Results for hydrogen interstitials in crystals that contain oxygen: defect formation energy and maximum gap near the Fermi level

This table holds defect formation energy and maximum gap near the Fermi level for 8 hydrogen interstitials in crystals that contain oxygen. The values come from PBE calculations run in Quantum ESPRESSO.

```
crystal    crystal structure                                                                    defect  defect formation energy (eV)  max. gap near the Fermi level (eV)
Zr2HfTiO8                 Pm                                          H interstitial, cell of 25 atoms                           2.6                               1.091
LiPdClO6                P312                                          H interstitial, cell of 28 atoms                          −1.3                               0.341
MgZn5O6                   Cm                                          H interstitial, cell of 25 atoms                           1.4                               0.913
Y2O3                   P-3m1  H interstitial, +1% biaxial strain in the (0001) plane, cell of 31 atoms                           2.5                               3.896
Li2TaNbO6                 R3                                          H interstitial, cell of 41 atoms                           1.2                               3.253
ZrO2                fluorite                                          H interstitial, cell of 25 atoms                           2.8                               1.499
LaAlO3                  Imma                                          H interstitial, cell of 41 atoms                           3.5                               3.692
SnO2                P4_2/mnm                                          H interstitial, cell of 25 atoms                           0.5                               0.807
```

In most pairs, the crystal with the larger maximum gap near the Fermi level also has the higher defect formation energy. The H interstitial in Y2O3 and the H interstitial in ZrO2 go against this. The maximum gap near the Fermi level is 3.896 eV for the H interstitial in Y2O3 and 1.499 eV for the H interstitial in ZrO2, while the defect formation energy is 2.5 eV for the H interstitial in Y2O3 and 2.8 eV for the H interstitial in ZrO2, so the H interstitial in Y2O3 has the lower defect formation energy despite its larger maximum gap near the Fermi level. The H interstitial in Y2O3 tops the table in maximum gap near the Fermi level with 3.896 eV, while the H interstitial in LiPdClO6 comes last with 0.341 eV.

The defects are neutral, and their energies refer to atoms exchanged with the pure elements.